## Overview of densities of states near the Fermi level for crystals that contain zirconium

Below are 11 crystals that contain zirconium with their densities of states near the Fermi level, as calculated in CP2K 2026.2 with PBEsol. The structures used here come from an earlier relaxation with PBE. Unlike the other columns, the mean atomic mass needs no calculation beyond the formula.

| crystal | mean atomic mass (u) | DOS within 0.2 eV of the Fermi level (states/eV per atom) |
|---|---|---|
| ZrTa4C5 (R-3m) | 88 | 0.28 |
| ZrHf2V (Imm2) | 125 | 1.36 |
| ZrMoN2 (R-3m) | 54 | 0.55 |
| BaSc2ZrS4 (C2/m) | 56 | 0.39 |
| Zr2HfTiN4 (Pmm2) | 58 | 0.29 |
| ZrTiSi3Ge (C2) | 49 | 0.36 |
| Zr3Mn (P4/mmm) | 82 | 1.33 |
| CaZrIn3Sn3 (P4mm) | 104 | 0.49 |
| ZrHf3N4 (I4/mmm) | 85 | 0.30 |
| ZrHf4CN4 (R3m) | 87 | 0.31 |
| ZrCo3B2 (P6/mmm) | 48 | 0.54 |

There is no clear pattern linking the density of states near the Fermi level to the mean atomic mass in this table. Of all crystals in the table, ZrHf2V has the highest density of states near the Fermi level (1.36 states/eV per atom) and ZrTa4C5 the lowest density of states near the Fermi level (0.28 states/eV per atom).